Crystals of space group R-3m, calculated volume per atom and density

The following volume per atom and density of 8 crystals of space group R-3m come from calculations I ran in the unnamed plane-wave code with PBE. Note on the table: the mean atomic mass is taken from the formula and is not a calculated quantity.

| crystal | mean atomic mass (u) | volume per atom (Å³) | density (g/cm³) |
|---|---|---|---|
| ZrWN2 | 75.8 | 11.1 | 11.37 |
| Si2B3 | 17.7 | 9.2 | 3.22 |
| Cd2Se5 | 88.5 | 25.4 | 5.80 |
| Be3As2 | 35.4 | 17.9 | 3.29 |
| ScIn2Se2 | 86.5 | 27.7 | 5.18 |
| VSi | 39.5 | 14.6 | 4.50 |
| SiGe3 | 61.5 | 22.9 | 4.46 |
| CaGeF2 | 37.7 | 17.2 | 3.63 |

At the top end of density is ZrWN2 with 11.37 g/cm³. At the bottom end is Si2B3 with 3.22 g/cm³. Crystals with a higher density mostly have a higher mean atomic mass as well. ZrWN2 and Cd2Se5 go against this: ZrWN2 has the higher density of the two (11.37 g/cm³ against 5.80 g/cm³), yet its mean atomic mass is lower (75.8 u against 88.5 u). Despite its heavier atoms, Cd2Se5 is less dense than ZrWN2, because its atoms take up more room (25.4 Å³ against 11.1 Å³ per atom). With density equal to mean atomic mass over volume per atom, the volume difference decides the comparison.